**Results for crystals that contain hafnium: formation energy, maximum zone-centre phonon frequency without LO shift and mean nearest-neighbour distance**

For 10 crystals that contain hafnium I calculated the formation energy, maximum zone-centre phonon frequency without LO shift and mean nearest-neighbour distance with MACE-MPA-0, using MACE 0.3.16. The results are in the table.

```
crystal,structure,formation energy (eV/atom),"max. phonon at Γ, no LO shift (cm⁻¹)",mean nearest-neighbour distance (Å)
HfSi5N8,R-3m,-0.9220,929.54,1.8538
HfAl2GeO6,P4/mmm,-2.4993,848.67,1.9786
HfTiGeO6,Imm2,-2.5869,648.55,2.0483
Hf2MoN3,I4/mmm,-1.3172,472.61,2.2033
Ca2ZrHfO6,P4/mmm,-3.3133,828.05,2.2285
HfTaNb2C4,Cmmm,-0.7252,702.89,2.2510
Zr2HfCN2,I4/mmm,-1.5549,554.32,2.2707
ZrHfPdP,P2_1/m,-0.9575,283.38,2.5757
ZrHfSiGe,P4/mmm,-0.6433,303.85,2.6993
Hf2VRu,P4/mmm,-0.3305,189.40,2.8253
```

In terms of maximum zone-centre phonon frequency without LO shift, HfSi5N8 was at the top with 929.54 cm⁻¹ and Hf2VRu at the bottom with 189.40 cm⁻¹. Crystals with a larger mean nearest-neighbour distance mostly had a lower maximum zone-centre phonon frequency without LO shift. Ca2ZrHfO6 and HfTiGeO6 did not fit this. The mean nearest-neighbour distance of Ca2ZrHfO6 was larger (2.2285 Å against 2.0483 Å), but its maximum zone-centre phonon frequency without LO shift was higher, 828.05 cm⁻¹ against 648.55 cm⁻¹. A close pair in mean nearest-neighbour distance was Hf2MoN3 and Ca2ZrHfO6, at 2.2033 Å and 2.2285 Å. Their maximum zone-centre phonon frequency without LO shift was not close at all: 472.61 cm⁻¹ and 828.05 cm⁻¹. I split the table into the 3 crystals that contain oxygen and the remainder. The mean maximum zone-centre phonon frequency without LO shift was 775.09 cm⁻¹ for the first group and 490.86 cm⁻¹ for the second.